Lattice parameter a, Young's modulus and Fermi velocity for a set of crystals of the NiAs type

The table lists the lattice parameter a, Young's modulus and Fermi velocity of 18 crystals of the NiAs type, calculated with r2SCAN in the unnamed code.

```
crystal,a (Å),Young's modulus (GPa),mean Fermi velocity (×10⁵ m/s)
AuPb,4.562,46,12.219
AuSi,3.890,57,8.957
PdPb,4.272,65,8.246
PdGe,3.688,78,8.838
AlAg,2.926,90,8.578
PtPb,4.320,93,8.318
ScSe,3.807,131,4.067
TiAl,2.884,138,3.236
NiGe,3.607,151,7.348
NbAs,3.442,163,2.643
ScS,3.617,166,3.888
WN,2.865,326,4.415
ZrC,3.366,338,6.720
NbC,3.111,352,4.485
MoN,2.846,358,7.217
CrP,3.073,370,3.752
MoP,3.229,376,6.047
ZrN,3.186,383,6.317
```

Crystals with a higher Young's modulus mostly have a smaller lattice parameter a. Compare ScS and AlAg: the Young's modulus is 166 GPa against 90 GPa, so higher for ScS, but the lattice parameter a of ScS, 3.617 Å, is larger than the 2.926 Å of AlAg. Averaged over the 3 crystals that contain nitrogen, the Young's modulus is 356 GPa, against 174 GPa for the remainder. The Young's modulus ranges from 46 GPa for AuPb to 383 GPa for ZrN.